Using UPET 0.3.1 and PET-OMat-S, I worked out the Poisson's ratio, bulk modulus and Debye temperature of 10 crystals that contain mercury. The results are gathered in the table.

| crystal | structure | Poisson's ratio | bulk modulus (GPa) | elastic Debye temperature (K) |
|---|---|---|---|---|
| MgHg3Ge2Se8 | C2 | 0.26 | 27 | 174 |
| Ag2HgSnSe2S2 | Amm2 | 0.35 | 45 | 177 |
| Mg2HgAs2 | P3m1 | 0.38 | 53 | 184 |
| HgCdTe2 | P-4m2 | 0.32 | 33 | 146 |
| Hg3Te2Se | Imm2 | 0.33 | 37 | 143 |
| Zn2CdHgTe4 | Cm | 0.31 | 37 | 170 |
| ZnCd2HgSe4 | Cm | 0.33 | 46 | 187 |
| Mg3HgSe2S2 | Cmm2 | 0.35 | 48 | 228 |
| LiHgAs | half-Heusler | 0.30 | 46 | 204 |
| Ni4HgGe | P-6m2 | 0.44 | 158 | 197 |

If I sort the table by Poisson's ratio, Ni4HgGe comes out on top at 0.44 and MgHg3Ge2Se8 at the bottom at 0.26. I see a general tendency for the bulk modulus to be higher when the Poisson's ratio is higher. It is a tendency, not a law. The tendency does not hold for Hg3Te2Se compared with LiHgAs. Although the Poisson's ratio of Hg3Te2Se is higher (0.33 against 0.30), its bulk modulus, 37 GPa, is lower than the 46 GPa of LiHgAs.